Table: density, formation energy and mean nearest-neighbour distance of crystals that contain titanium

Using SevenNet at the SevenNet-0 level, we calculated the density, formation energy and mean nearest-neighbour distance of 16 crystals that contain titanium. The values are listed below.

| crystal | density (g/cm³) | formation energy (eV/atom) | mean nearest-neighbour distance (Å) |
|---|---|---|---|
| TiAu4 (I4/m) | 15.87 | -0.295 | 2.8583 |
| TiAl3 (Cu3Au type) | 3.39 | -0.470 | 2.8138 |
| TiSe (Pnma) | 5.98 | -1.133 | 2.5486 |
| Ti6Si2B (P-62m) | 4.44 | -0.717 | 2.5095 |
| Ti3Co2NiSi2Ge (Pm) | 6.25 | -0.794 | 2.4236 |
| HfTiTa2N4 (P2/m) | 12.49 | -1.403 | 2.1773 |
| Hf2Ti3C2N3 (Cm) | 8.74 | -1.478 | 2.1701 |
| HfTi2N3 (Immm) | 8.41 | -1.800 | 2.1614 |
| LiLaTiNbO6 (F-43m) | 5.07 | -2.814 | 2.1356 |
| Sr2HfTiO6 (P4/mcc) | 6.30 | -3.289 | 2.1314 |
| Ca2TiSnO6 (Fm-3m) | 4.51 | -2.619 | 2.1268 |
| Ti5SnN6 (C2/m) | 5.98 | -1.308 | 2.1199 |
| TiGeO3 (R-3) | 3.74 | -2.319 | 1.9762 |
| CdTiO3 (R-3) | 5.63 | -2.308 | 1.9641 |
| TiO2 (Pbca) | 4.00 | -3.078 | 1.8859 |
| TiHClO (Pmm2) | 3.15 | -1.399 | 1.6689 |

Of the crystals in the table, TiAu4 has the highest formation energy (-0.295 eV/atom) and Sr2HfTiO6 the lowest formation energy (-3.289 eV/atom). On the whole, the mean nearest-neighbour distance is larger where the formation energy is higher.

The trend does not hold everywhere. Compare TiHClO and LiLaTiNbO6, with a formation energy of -1.399 eV/atom and -2.814 eV/atom respectively. Although TiHClO has the higher formation energy, its mean nearest-neighbour distance of 1.6689 Å is smaller than the 2.1356 Å found for LiLaTiNbO6. Although the formation energy of HfTiTa2N4 (-1.403 eV/atom) is almost equal to that of TiHClO (-1.399 eV/atom), their mean nearest-neighbour distances differ clearly, at 2.1773 Å and 1.6689 Å. For the 7 crystals that contain oxygen, the mean formation energy comes to -2.547 eV/atom. For all other crystals it is -1.044 eV/atom.